Minimum direct gap, electron affinity and ionisation energy of films with (11-20) faces that contain sulfur

This section reports the minimum direct gap, electron affinity and ionisation energy of 9 films with (11-20) faces that contain sulfur. The values were computed at the HSE06@PBE level using GPAW. Each crystal structure had first been relaxed using r2SCAN.

```
crystal         crystal structure    film  minimum direct gap (eV)  electron affinity (eV)  ionisation energy (eV)
Zn2BeS3(11-20)               P3m1   5.5 Å                    3.769                     3.4                     7.0
BaNa2S2(11-20)              P-3m1   6.8 Å                    3.034                     2.0                     4.9
ZnHgS2(11-20)                 R3m   4.0 Å                    2.869                     3.7                     6.6
Cd2SeS(11-20)                P3m1   6.3 Å                    2.687                     3.9                     6.5
PbS(11-20)                 P6_3mc   4.1 Å                    2.673                     2.9                     5.3
NaBiS2(11-20)                R-3m  12.2 Å                    2.398                     2.9                     5.3
MgS2(11-20)                  R-3m   7.9 Å                    2.349                     3.6                     5.9
Pb2SeS(11-20)                R-3m   8.6 Å                    1.865                     3.2                     5.0
MgCdS2(11-20)                R-3m  11.4 Å                    1.818                     4.0                     5.8
```

Where the electron affinity is larger, the ionisation energy is mostly higher too. MgCdS2(11-20) and Zn2BeS3(11-20) run against this tendency. MgCdS2(11-20) has the larger electron affinity (4.0 eV against 3.4 eV), yet its ionisation energy is lower (5.8 eV against 7.0 eV). The electron affinity ranges from 2.0 eV for BaNa2S2(11-20) to 4.0 eV for MgCdS2(11-20).